# Computed outward shift of the neighbours, maximum shift of a host atom and defect formation energy of point defects in crystals that contain molybdenum

The values of outward shift of the neighbours, maximum shift of a host atom and defect formation energy in the table come from MACE-MPA-0 calculations in MACE on 13 point defects in crystals that contain molybdenum.

```
crystal    crystal structure                                               defect  mean outward shift of neighbours (Å)  max. shift of a host atom (Å)  defect formation energy (eV)
Pt2MoSi3              Pmc2_1           Pt vacancy (5-fold site), cell of 23 atoms                                -0.119                            0.2                           2.1
NbMoGe4               Pmc2_1                         Mo vacancy, cell of 23 atoms                                -0.029                            0.1                           1.6
Al8Mo3                  C2/m          Mo vacancy (11-fold site), cell of 32 atoms                                -0.019                            0.2                           0.5
WMo                     Imma                          W vacancy, cell of 35 atoms                                -0.017                            0.0                           3.1
IrMo                 WC type                  Ir-on-Mo antisite, cell of 36 atoms                                -0.012                            0.0                           0.2
NbMoN2                  P3m1    Mo-on-Nb antisite (site 2 of 2), cell of 32 atoms                                -0.011                            0.1                           1.3
MoSiGe                  I4mm                         Si vacancy, cell of 26 atoms                                -0.011                            0.2                           1.3
W3MoSi7Ge                 Cm     Mo-on-W antisite (site 1 of 3), cell of 36 atoms                                -0.007                            0.0                          -0.4
ZrHfMo4                F-43m                  Zr-on-Hf antisite, cell of 24 atoms                                 0.008                            0.0                           0.1
Ti2AlMo              Heusler                  Al-on-Mo antisite, cell of 32 atoms                                 0.018                            0.0                          -0.3
Hf3MoC4                 R-3m  C vacancy (next to 3 Hf and 3 Mo), cell of 31 atoms                                 0.094                            0.1                           0.1
MoSi4C5                 P3m1           Si vacancy (site 1 of 4), cell of 39 atoms                                 0.243                            0.3                           5.2
Cs2MoCl6               Fm-3m                         Mo vacancy, cell of 35 atoms                                 0.665                            0.7                           6.6
```

A larger maximum shift of a host atom tends to go with a higher defect formation energy in this set. One exception involves the Mo vacancy in Al8Mo3 and the W vacancy in WMo. The maximum shift of a host atom of the Mo vacancy in Al8Mo3 is larger (0.2 Å against 0.0 Å), but its defect formation energy is lower (0.5 eV against 3.1 eV). The Mo vacancy in Cs2MoCl6 shows the highest defect formation energy in the table (6.6 eV), while the Mo-on-W antisite in W3MoSi7Ge shows the lowest (-0.4 eV). The study treats neutral defects only and takes the pure elements as the source and sink of exchanged atoms.